## Calculated bulk modulus and maximum zone-centre phonon frequency without LO shift of crystals of space group Cmmm

Here we turn to 9 crystals of space group Cmmm, whose bulk modulus and maximum zone-centre phonon frequency without LO shift were calculated with EAM. All calculations were made in LAMMPS 22 Jul 2025, and the table below sets out the results.

```
crystal   bulk modulus (GPa)  max. phonon at Γ, no LO shift (cm⁻¹)
NiAg3                 117.35                                208.27
Cu5AgPt2              131.62                                253.28
Fe2CoPt               171.07                                268.97
Fe2CoPd               157.64                                270.06
Ti2TaMo3              187.28                                283.84
NiCu9Pt2              154.15                                284.23
Fe4Co3Ni              172.00                                295.39
Fe2CoNi               141.17                                297.24
Al7Ni                  88.16                                352.15
```

For the crystals at hand, the bulk modulus does not follow the maximum zone-centre phonon frequency without LO shift in any recognisable way. The highest maximum zone-centre phonon frequency without LO shift in the table belongs to Al7Ni (352.15 cm⁻¹), the lowest to NiAg3 (208.27 cm⁻¹).